### Crystals that contain nitrogen: volume per atom and density

The table lists the volume per atom and density of 20 crystals that contain nitrogen, calculated with r2SCAN in VASP 6.6.1. The mean atomic mass is not a calculated result but follows from the formula.

| crystal | volume per atom (Å³) | density (g/cm³) | mean atomic mass (u) |
|---|---|---|---|
| Zr2HfMoC2N2 (Cm) | 12.36 | 8.5 | 63.6 |
| Sc2Al2GaN5 (C2/m) | 9.82 | 4.8 | 28.4 |
| TiAl3N4 (P-43m) | 10.95 | 3.5 | 23.1 |
| Sc3AlIn3N7 (Cm) | 11.56 | 6.2 | 43.2 |
| Ta2NbVN4 (Amm2) | 10.32 | 11.3 | 70.2 |
| ZrHfTi2MoN5 (Cm) | 10.66 | 8.3 | 53.1 |
| AlInGe4N2 (P-6m2) | 17.55 | 5.4 | 57.5 |
| Hf2NbAlN4 (I-4m2) | 10.69 | 10.3 | 66.6 |
| TaNbN2 (Amm2) | 10.65 | 11.8 | 75.5 |
| ZrTi2TaN4 (C2/m) | 10.47 | 8.4 | 53.0 |
| Ti2Mo2CN3 (Imm2) | 10.05 | 7.1 | 42.7 |
| W4Mo3N7 (P-6m2) | 10.22 | 13.0 | 80.1 |
| GaInN2 (P-4m2) | 13.42 | 6.6 | 53.1 |
| Hf4Ta2CN5 (P-3m1) | 11.33 | 14.1 | 96.5 |
| Hf2Ti6CN3 (C2/m) | 13.30 | 7.3 | 58.2 |
| Ga2InBN4 (P3m1) | 11.07 | 6.0 | 40.1 |
| TaWCN (R3m) | 10.86 | 14.9 | 97.7 |
| AlGaIn6N8 (Cm) | 14.32 | 6.5 | 56.1 |
| TiNb3CN3 (R3m) | 10.62 | 7.4 | 47.6 |
| ScAl3B4N8 (Pm) | 8.73 | 3.3 | 17.6 |

Where the mean atomic mass is higher, the density is mostly higher as well. Compare AlInGe4N2 and Ti2Mo2CN3: the mean atomic mass is 57.5 u against 42.7 u, the density 5.4 g/cm³ against 7.1 g/cm³, so AlInGe4N2 combines a higher mean atomic mass with a density that is lower. Since density is mean atomic mass over volume per atom, AlInGe4N2 is less dense than Ti2Mo2CN3 when its larger volume per atom (17.55 Å³ against 10.05 Å³) outweighs its heavier atoms, which is the case here. Likewise, AlGaIn6N8 has a higher mean atomic mass than TiNb3CN3 (56.1 u against 47.6 u), while its density is lower: 6.5 g/cm³ against 7.4 g/cm³. Why AlGaIn6N8 is less dense than TiNb3CN3: its volume per atom is 14.32 Å³, against 10.62 Å³. This more than offsets its heavier atoms, as density equals mean atomic mass divided by volume per atom.